### Formation energy, density and mean nearest-neighbour distance of crystals that contain aluminium

We ran PET-OMAD-S calculations in UPET on 10 crystals that contain aluminium, and what you see in the table are the resulting formation energy, density and mean nearest-neighbour distance. The mean atomic mass is set by the formula alone, and the calculations don't enter into it.

| crystal | structure | mean atomic mass (u) | formation energy (eV/atom) | density (g/cm³) | mean nearest-neighbour distance (Å) |
|---|---|---|---|---|---|
| Al3Ga2InN6 | P3m1 | 34.94 | -0.896 | 5.01 | 1.9275 |
| Zr2HfAlN | Cmcm | 80.39 | -1.067 | 7.92 | 2.3662 |
| Al5InSb6 | P31m | 81.69 | -0.105 | 4.54 | 2.6734 |
| YScAl2As4 | R-3m | 60.94 | -0.813 | 5.07 | 2.6693 |
| Al2GaP2N | I-4m2 | 33.27 | -0.605 | 3.38 | 2.1549 |
| AlGaIn8As10 | Cm | 88.22 | -0.224 | 5.41 | 2.5641 |
| LiAlSi | half-Heusler | 20.67 | -0.206 | 2.01 | 2.5541 |
| Al7Si | P4/mmm | 27.12 | 0.038 | 2.85 | 2.8068 |
| AlIn2As2N | I-4m2 | 70.08 | -0.094 | 5.36 | 2.3396 |
| Y2AlN3 | P-3m1 | 41.14 | -1.534 | 5.57 | 2.2782 |

A crystal with a higher density here usually also has a higher mean atomic mass, though it isn't a strict rule. If you compare Y2AlN3 with Al5InSb6, it goes against the trend. Y2AlN3 has the higher density (5.57 g/cm³ against 4.54 g/cm³), and still its mean atomic mass (41.14 u) is lower than that of Al5InSb6 (81.69 u). Here the extra room wins. Al5InSb6 has a volume per atom of 29.895 Å³ against 12.253 Å³ for Y2AlN3, and that is why it ends up less dense despite its heavier atoms. Going by the trend, Zr2HfAlN has the higher density, 7.92 g/cm³ against 5.41 g/cm³ for AlGaIn8As10, so one would expect the usual ordering in mean atomic mass. It does not hold here either, since 80.39 u for Zr2HfAlN is lower than 88.22 u for AlGaIn8As10. The density of AlGaIn8As10 is lower than that of Zr2HfAlN, even with heavier atoms. That comes down entirely to space: the volume per atom is 27.093 Å³ for AlGaIn8As10 and 16.852 Å³ for Zr2HfAlN. For the density, the 5 crystals that contain nitrogen give a mean of 5.45 g/cm³, and all the others a mean of 3.98 g/cm³. The density spans from 2.01 g/cm³ for LiAlSi up to 7.92 g/cm³ for Zr2HfAlN.